This table collects calculated elastic constant C12, density, mean nearest-neighbour distance and elastic constant C44 for 14 crystals that contain tungsten, obtained with PBE in Quantum ESPRESSO 7.5.

| crystal | structure | C12 (GPa) | density (g/cm³) | mean nearest-neighbour distance (Å) | C44 (GPa) |
|---|---|---|---|---|---|
| WSiGe | I4mm | 122.33 | 10.822 | 2.647 | 163.8 |
| NiW3 | Cu3Au type | 251.08 | 17.065 | 2.759 | 149.9 |
| WSi2 | P6_422 | 78.61 | 9.761 | 2.579 | 138.5 |
| Ta2OsW | Heusler | 165.16 | 18.501 | 2.779 | 118.2 |
| Li2WGeO6 | R-3 | 66.36 | 6.199 | 1.927 | 117.8 |
| TiAl5CoW | P4/mmm | 149.43 | 6.009 | 2.654 | 93.7 |
| WO3 | ReO3 type | 43.74 | 6.899 | 1.911 | 69.4 |
| WO3 | P6/mmm | 87.66 | 6.258 | 1.918 | 58.9 |
| WSn2 | P6_422 | 70.12 | 11.676 | 2.924 | 58.6 |
| TiWO4 | I-4m2 | 190.31 | 7.325 | 1.966 | 57.6 |
| WPb2 | P6_422 | 62.78 | 14.523 | 2.994 | 31.9 |
| Rb2WCl6 | Fm-3m | 8.16 | 3.555 | 2.658 | 6.4 |
| Rb2WBr6 | Fm-3m | 7.74 | 4.486 | 2.823 | 6.1 |
| Rb2WI6 | Fm-3m | 7.48 | 4.837 | 3.053 | 5.6 |

Among these crystals, the elastic constant C44 is highest for WSiGe (163.8 GPa) and lowest for Rb2WI6 (5.6 GPa). As a tendency, the elastic constant C44 increases with the elastic constant C12, so crystals with a higher elastic constant C12 mostly show a higher elastic constant C44.

An exception is TiWO4, whose elastic constant C12 of 190.31 GPa is higher than that of WSi2 (78.61 GPa), while its elastic constant C44, 57.6 GPa, is lower than that of WSi2, 138.5 GPa. Grouping the crystals shows that the 3 which contain rubidium reach a mean elastic constant C44 of 6.0 GPa, against 96.2 GPa for the others. Each step down the group in the series Rb2WCl6 6.4 GPa, Rb2WBr6 6.1 GPa, Rb2WI6 5.6 GPa leads to a lower elastic constant C44.